### Table of band gaps for crystals that contain caesium

For 19 crystals that contain caesium, the band gaps were calculated with r2SCAN in GPAW and are given in the table. The mean atomic mass follows from the chemical formula alone.

```json
[
  {"crystal": "CsInMo2O8 (P-3m1)", "mean atomic mass (u)": 47.30, "band gap (eV)": 4.58},
  {"crystal": "Cs2RbBiH6 (Fm-3m)", "mean atomic mass (u)": 56.63, "band gap (eV)": 2.24},
  {"crystal": "CsK3 (Fm-3m)", "mean atomic mass (u)": 62.55, "band gap (eV)": 0.00},
  {"crystal": "Cs2AgBiF6 (Fm-3m)", "mean atomic mass (u)": 69.67, "band gap (eV)": 3.11},
  {"crystal": "CsRe2BiO8 (P-3m1)", "mean atomic mass (u)": 70.19, "band gap (eV)": 0.00},
  {"crystal": "CsW3Cl9 (P-3)", "mean atomic mass (u)": 77.19, "band gap (eV)": 0.00},
  {"crystal": "Cs4Si3Se3 (Fmm2)", "mean atomic mass (u)": 85.28, "band gap (eV)": 0.00},
  {"crystal": "CsK (CsCl type)", "mean atomic mass (u)": 86.00, "band gap (eV)": 0.00},
  {"crystal": "CsAuCl3 (I4/mmm)", "mean atomic mass (u)": 87.25, "band gap (eV)": 0.76},
  {"crystal": "Cs2GeSnBr6 (P4/mmm)", "mean atomic mass (u)": 93.66, "band gap (eV)": 0.22},
  {"crystal": "Cs2MnSe2 (Ibam)", "mean atomic mass (u)": 95.74, "band gap (eV)": 2.07},
  {"crystal": "Cs4Sn3S3 (Fmm2)", "mean atomic mass (u)": 98.40, "band gap (eV)": 0.00},
  {"crystal": "Cs3CuS (P6_3/mmc)", "mean atomic mass (u)": 98.87, "band gap (eV)": 1.95},
  {"crystal": "Cs6CuAgO2 (P-6m2)", "mean atomic mass (u)": 100.09, "band gap (eV)": 1.71},
  {"crystal": "Cs2SnAs2 (Ibam)", "mean atomic mass (u)": 106.87, "band gap (eV)": 1.27},
  {"crystal": "Cs4CdPb3Br12 (Im-3m)", "mean atomic mass (u)": 111.22, "band gap (eV)": 1.95},
  {"crystal": "CsAuBr3 (I4/mmm)", "mean atomic mass (u)": 113.92, "band gap (eV)": 0.66},
  {"crystal": "Cs3SnPb2I9 (P-3m1)", "mean atomic mass (u)": 138.26, "band gap (eV)": 1.22},
  {"crystal": "CsRb3Au4 (P4/mmm)", "mean atomic mass (u)": 147.15, "band gap (eV)": 0.54}
]
```

Sorting by the mean atomic mass gives no clear order in the band gap.

These results do not establish that every crystal listed can be synthesised. Some of the crystals are known only from calculations.